All values of density, formation energy, band gap and mean nearest-neighbour distance in the table refer to 9 crystals of space group Cmcm and were computed with VASP at the rev-vdW-DF2 level.

```
crystal,density (g/cm³),formation energy (eV/atom),band gap (eV),mean nearest-neighbour distance (Å)
FeBi,11.047,0.3922,0.00,2.7391
PbSe,8.280,-0.5288,0.73,2.8458
Pb3SO6,6.875,-1.4447,2.66,1.8928
Pb3SeO6,6.830,-1.1050,1.77,1.9890
Pb3TeO6,6.812,-1.1180,0.92,2.0775
Sb2O3,5.654,-1.2063,1.17,2.0788
AlInBN3,4.854,-0.4281,1.20,1.6882
GaP2N3,4.230,0.2417,0.00,1.7453
AlB2As3,3.792,0.4082,0.37,2.0323
```

In general, a larger band gap goes along with a lower formation energy in this set. For Pb3SeO6 and Sb2O3 the tendency does not hold. With 1.77 eV, the band gap of Pb3SeO6 is larger than the 1.17 eV of Sb2O3, yet its formation energy, −1.1050 eV/atom, is higher than −1.2063 eV/atom. The series Pb3SO6 2.66 eV, Pb3SeO6 1.77 eV, Pb3TeO6 0.92 eV shows a band gap that decreases with every step down the group of the changing element. The 4 crystals that contain oxygen have a mean band gap of 1.63 eV, while the remaining ones average 0.46 eV.